For this table we took 14 crystals of space group P3m1 and ran rev-vdW-DF2 calculations in VASP to get their density of states near the Fermi level, mean nearest-neighbour distance and density.

| crystal | DOS within 0.2 eV of the Fermi level (states/eV per atom) | mean nearest-neighbour distance (Å) | density (g/cm³) |
|---|---|---|---|
| PtMo2Te4Se2 | 0.46 | 2.6544 | 8.000 |
| TaSn2Se4S2 | 0.30 | 2.6327 | 6.184 |
| TaSnTe3Se | 0.82 | 2.8598 | 7.499 |
| Cd2SnTeSe2 | 0.14 | 2.9191 | 6.689 |
| Al2In2AsN3 | 0.10 | 2.0951 | 5.197 |
| Ta2Si3GeC4 | 0.47 | 2.0004 | 7.298 |
| InAuAsCl | 0.47 | 2.6263 | 5.910 |
| NbBiCl | 0.58 | 2.7079 | 7.981 |
| AuGe2SbO5 | 0.35 | 2.0587 | 6.491 |
| TiWTe3S | 0.43 | 2.6564 | 7.487 |
| CdGeSe | 0.31 | 2.7964 | 6.237 |
| HfVSnSe6 | 0.35 | 2.6422 | 6.394 |
| Ge3Se5S | 0.26 | 2.5580 | 5.307 |
| Ga4SbN3 | 0.13 | 2.0597 | 5.941 |

- Of all the crystals, TaSnTe3Se had the highest density of states near the Fermi level, 0.82 states/eV per atom, and Al2In2AsN3 had the lowest density of states near the Fermi level, 0.10 states/eV per atom.
- As a tendency rather than a strict rule, the crystals with the higher densities of states near the Fermi level also had the higher densities.
- One exception was InAuAsCl against Cd2SnTeSe2. InAuAsCl had the higher density of states near the Fermi level (0.47 states/eV per atom against 0.14 states/eV per atom), yet its density was lower, 5.910 g/cm³ against 6.689 g/cm³.
- The 3 crystals that contain tantalum had a mean density of states near the Fermi level of 0.53 states/eV per atom, compared with 0.33 states/eV per atom for the others.